## Point defects in crystals that contain silver: maximum gap near the Fermi level and defect formation energy

Here are 13 point defects in crystals that contain silver together with their maximum gap near the Fermi level and defect formation energy. These values are calculated, not measured: the method is PBEsol, and the program is the unnamed code.

| crystal | crystal structure | defect | max. gap near the Fermi level (eV) | defect formation energy (eV) |
|---|---|---|---|---|
| Ga2Ag2Te3S | C2 | S-on-Te antisite (site 1 of 2), cell of 32 atoms | 0.4 | −0.3 |
| NaLiAg2Cl4 | Pmm2 | Ag interstitial, cell of 33 atoms | 1.3 | 2.2 |
| AlAgSnTe4 | I-4 | Te vacancy, cell of 34 atoms | 0.4 | 1.5 |
| AgInTe2 | P-4m2 | Te vacancy, cell of 31 atoms | 0.2 | 1.9 |
| AgCl | rock salt | Li interstitial, cell of 33 atoms | 0.6 | −1.0 |
| CsKAg4IBrCl4 | Pm | Li interstitial, cell of 25 atoms | 1.4 | −1.0 |
| AlGaAg2S4 | I-4 | Ag-on-S antisite, cell of 32 atoms | 1.1 | 3.6 |
| Cs2YAgBr6 | Fm-3m | H interstitial, cell of 31 atoms | 2.1 | 2.3 |
| CuAgI2 | P3m1 | I vacancy (next to 1 Ag and 3 Cu), cell of 35 atoms | 0.5 | 3.3 |
| CuAgBr2 | P-4m2 | Ag-on-Cu antisite, cell of 32 atoms | 0.4 | −0.1 |
| Cu3AgO2 | R-3m | Ag vacancy, cell of 23 atoms | 0.9 | 0.4 |
| Na3Ag2Cl5 | Immm | Na interstitial, cell of 31 atoms | 1.5 | −0.2 |
| ScZrAgS4 | Imma | S vacancy (next to 1 Ag, 1 Sc and 2 Zr), cell of 27 atoms | 0.6 | 3.3 |

Reading down the maximum gap near the Fermi level column, the H interstitial in Cs2YAgBr6 has the largest value at 2.1 eV, and the Te vacancy in AgInTe2 has the smallest at 0.2 eV. The defect formation energy and the maximum gap near the Fermi level do not seem to follow each other here in any clear way. The 3 crystals that contain tellurium have a mean maximum gap near the Fermi level of 0.3 eV. For the others, the mean is 1.0 eV. The defect energies are for neutral defects, with atoms exchanged with the pure elements.